**Maximum zone-centre phonon frequency without LO shift, density and volume per atom across crystals that contain gallium**

This table covers 15 crystals that contain gallium. It shows maximum zone-centre phonon frequency without LO shift, density and volume per atom. These were computed with LDA, using GPAW 26.7.0.

```
crystal        structure  max. phonon at Γ, no LO shift (cm⁻¹)  density (g/cm³)  volume per atom (Å³)
GaBN2               P3m1                                  1095              5.2                   8.6
Ga2NiRu           P4/mmm                                   251             10.0                  12.4
TaGaPt2          Heusler                                   149             17.2                  15.4
Ga2Au       antifluorite                                   159             10.1                  18.4
AlGa2AsP2          I-4m2                                   436              4.0                  20.8
AlGa2As2P           Imm2                                   426              4.5                  21.6
Ga2SeS               R3m                                   347              4.7                  22.2
GaAlAs2              R3m                                   365              4.6                  22.4
GaCuTeSe      I2_12_12_1                                   233              6.0                  23.4
Al2GaSbAs2         I-4m2                                   371              4.5                  24.3
Al2GaSbAs2          P3m1                                   370              4.5                  24.3
AlGaSbAs             R3m                                   330              4.9                  25.0
YGaPb       half-Heusler                                   166              8.0                  25.4
GaIn2SbAs2         I-4m2                                   239              5.8                  27.4
GaSb            wurtzite                                   229              5.8                  27.6
```

The highest density in the table belongs to TaGaPt2. The lowest belongs to AlGa2AsP2. Density and maximum zone-centre phonon frequency without LO shift tend to move in opposite directions. Where the density is higher, the maximum zone-centre phonon frequency without LO shift is usually lower. The tendency does not hold for GaBN2 and Al2GaSbAs2 (P3m1). The density is 5.2 g/cm³ for GaBN2 and 4.5 g/cm³ for Al2GaSbAs2 (P3m1). The maximum zone-centre phonon frequency without LO shift is 1095 cm⁻¹ for GaBN2 and 370 cm⁻¹ for Al2GaSbAs2 (P3m1), so higher for GaBN2. Split the table in two. The 7 crystals that contain arsenic have a mean density of 4.7 g/cm³. The rest have a mean of 8.4 g/cm³.